The following table gives formation energy, density of states near the Fermi level and Fermi velocity for 13 crystals of space group R-3m, as calculated by GPAW at the r2SCAN level. Unlike the other columns, mean atomic mass does not come from the calculations but from the formula.

```
crystal  formation energy (eV/atom)  mean atomic mass (u)  DOS within 0.2 eV of the Fermi level (states/eV per atom)  mean Fermi velocity (×10⁵ m/s)
TaNbSi2                       -0.15                  82.5                                                        0.6                            5.24
NbW                            0.44                 138.4                                                        1.1                            5.10
Zn2SbBr                       -0.22                  83.1                                                        0.2                            8.16
ZrMoN2                        -1.07                  53.8                                                        0.5                            4.83
NaHg                          -0.16                 111.8                                                        0.4                            9.67
Cd2SbBr                       -0.36                 106.6                                                        0.2                            7.03
HfTiGe2                       -0.61                  92.9                                                        0.2                            4.58
TiVC2                         -0.81                  30.7                                                        0.4                            4.25
ZrWN2                         -0.90                  75.8                                                        0.4                            6.17
CuSn                           0.21                  91.1                                                        0.3                           12.56
InAg                           0.01                 111.3                                                        0.4                           12.04
SrGaCu2                       -0.28                  71.1                                                        0.4                            6.65
LaNi2Si                       -0.66                  71.1                                                        0.6                            4.61
```

Crystals with a higher formation energy tend to have a higher mean atomic mass. TaNbSi2 and Cd2SbBr do not follow this tendency. The formation energy of TaNbSi2 is higher (-0.15 eV/atom vs. -0.36 eV/atom), yet its mean atomic mass is lower than that of Cd2SbBr (82.5 u vs. 106.6 u). Among the crystals listed, formation energy is highest for NbW and lowest for ZrMoN2, with 0.44 eV/atom and -1.07 eV/atom respectively.